**Films that contain copper: density of states near the Fermi level, surface energy, mean nearest-neighbour distance and work function**

For 11 films that contain copper, the density of states near the Fermi level, surface energy, mean nearest-neighbour distance and work function were calculated with r2SCAN, using the unnamed plane-wave code, and the results are collected in the table.

```
crystal	crystal structure	film	DOS within 0.2 eV of the Fermi level (states/eV per atom)	surface energy (J/m²)	mean nearest-neighbour distance (Å)	work function (eV)
YCu(110)	CsCl type	14.5 Å	0.731	1.2	2.857	3.251
TaAlCu2(110)	P4/mmm	10.1 Å	0.550	2.0	2.542	4.427
ZnCu(11-20)	R-3m	3.9 Å	0.426	1.5	2.502	3.983
Al3CuRu2(101)	P4/mmm	11.4 Å	0.399	2.6	2.497	3.898
Al6CuIrMo(100)	I4mm	8.0 Å	0.501	1.4	2.487	4.395
Al3Cu2(11-20)	P-3m1	4.1 Å	0.308	1.1	2.485	4.514
YCu2Si2(100)	I4/mmm	7.9 Å	0.383	1.8	2.459	4.176
Sr2FeCuSO3(100)	P4/nmm	5.8 Å	0.078	0.9	2.142	3.244
Ba2Cu3O5(100)	Cmmm	5.9 Å	0.263	0.7	2.023	3.518
Ca2CuO3(100)	Immm	8.1 Å	0.233	1.7	2.002	3.410
Sr2Cu3O5(100)	Cmmm	5.8 Å	0.272	1.0	1.999	3.850
```

In most pairs of crystals, the one with the higher density of states near the Fermi level also has the larger mean nearest-neighbour distance. Sr2Cu3O5(100) and Sr2FeCuSO3(100) go against this tendency: Sr2Cu3O5(100) has the higher density of states near the Fermi level (0.272 states/eV per atom against 0.078 states/eV per atom), yet its mean nearest-neighbour distance is smaller, 1.999 Å against 2.142 Å. In the density of states near the Fermi level column, the top value is found for YCu(110) and the bottom value for Sr2FeCuSO3(100), 0.731 states/eV per atom and 0.078 states/eV per atom respectively. The 4 crystals that contain oxygen have a mean density of states near the Fermi level of 0.212 states/eV per atom, the others one of 0.471 states/eV per atom.